Results for crystals of space group P-43m: band gap and lattice parameter a

The table below lists the band gap and lattice parameter a of 7 crystals of space group P-43m, calculated with PBEsol0 in VASP.

| crystal | band gap (eV) | a (Å) |
|---|---|---|
| Ga3InP4 | 2.707 | 5.52 |
| Mg3CdS4 | 4.415 | 5.67 |
| B4As3N | 1.637 | 4.48 |
| Ga3InSb4 | 1.141 | 6.16 |
| MgCd3S4 | 3.263 | 5.77 |
| B4AsN3 | 2.249 | 3.92 |
| Ga3InAs4 | 1.651 | 5.72 |

The lattice parameter a was largest for Ga3InSb4 (6.16 Å) and smallest for B4AsN3 (3.92 Å). We found no clear connection between the lattice parameter a and the band gap of these crystals. A similar lattice parameter a did not mean a similar band gap: Mg3CdS4 had 5.67 Å and 4.415 eV, Ga3InAs4 had 5.72 Å and 1.651 eV.